### Crystals of space group Pmn2_1 and their minimum direct gaps

For 6 crystals of space group Pmn2_1, the minimum direct gaps were obtained from HISS+SOC calculations carried out with the unnamed plane-wave code, and the results are collected in the following table. The atomic positions and cell shapes had been optimized beforehand with r2SCAN. Mean atomic masses are fixed by the chemical formula and therefore require no calculation.

\begin{tabular}{lrr}
\hline
crystal & mean atomic mass (u) & minimum direct gap (eV) \\
\hline
TiGeO4 & 31 & 4.14 \\
HfGeO4 & 53 & 4.99 \\
Al2SbAs & 63 & 1.63 \\
In2SbAs & 107 & 0.17 \\
Ga2SbAs & 84 & 0.90 \\
ZrGeO4 & 38 & 4.78 \\
\hline
\end{tabular}

A higher mean atomic mass is usually accompanied by a smaller minimum direct gap in this table. Not every pair follows the trend. HfGeO4, whose mean atomic mass is higher than that of TiGeO4 (53 u versus 31 u), has a minimum direct gap of 4.99 eV, which is larger than the 4.14 eV found for TiGeO4.

A steady decline in the minimum direct gap is seen down the group in the series Al2SbAs 1.63 eV, Ga2SbAs 0.90 eV, In2SbAs 0.17 eV. A mean minimum direct gap of 4.64 eV is found for the 3 entries that contain germanium, against 0.90 eV for the rest of the table. The minimum direct gap is largest for HfGeO4, with 4.99 eV, and smallest for In2SbAs, with 0.17 eV.